# Table of density and volume per atom for crystals of four elements

Density and volume per atom of 9 crystals of four elements, from PBE calculations in VASP. Mean atomic mass follows from the formula, not from the calculations.

| crystal | structure | density (g/cm³) | volume per atom (Å³) | mean atomic mass (u) |
|---|---|---|---|---|
| Al2Cd3SnO8 | Cm | 5.93 | 12.764 | 45.56 |
| Co2Ni2RuSi10 | R-3m | 5.09 | 13.429 | 41.14 |
| YScAl2N4 | P3m1 | 3.76 | 13.464 | 30.48 |
| Ba2ScBiO6 | P4/mmm | 6.70 | 15.485 | 62.46 |
| K3ScV2O8 | P-3m1 | 2.92 | 15.929 | 28.01 |
| AlGa3As3P | Amm2 | 4.45 | 22.949 | 61.49 |
| GaInAg2S4 | I-4 | 4.64 | 23.637 | 66.07 |
| CaZrAg2Pb2 | P-62m | 8.65 | 24.362 | 126.91 |
| Cs2Au2Br3Cl3 | Fmm2 | 4.73 | 35.292 | 100.58 |

The largest volume per atom belongs to Cs2Au2Br3Cl3 at 35.292 Å³, the smallest volume per atom to Al2Cd3SnO8 at 12.764 Å³. On the whole, the higher the mean atomic mass, the larger the volume per atom.

Against the trend, Al2Cd3SnO8 has a higher mean atomic mass than K3ScV2O8, 45.56 u against 28.01 u, while its volume per atom of 12.764 Å³ is smaller than the 15.929 Å³ of K3ScV2O8. Crystals that contain oxygen (3 of them) average 14.726 Å³ in volume per atom, against 22.189 Å³ for the others.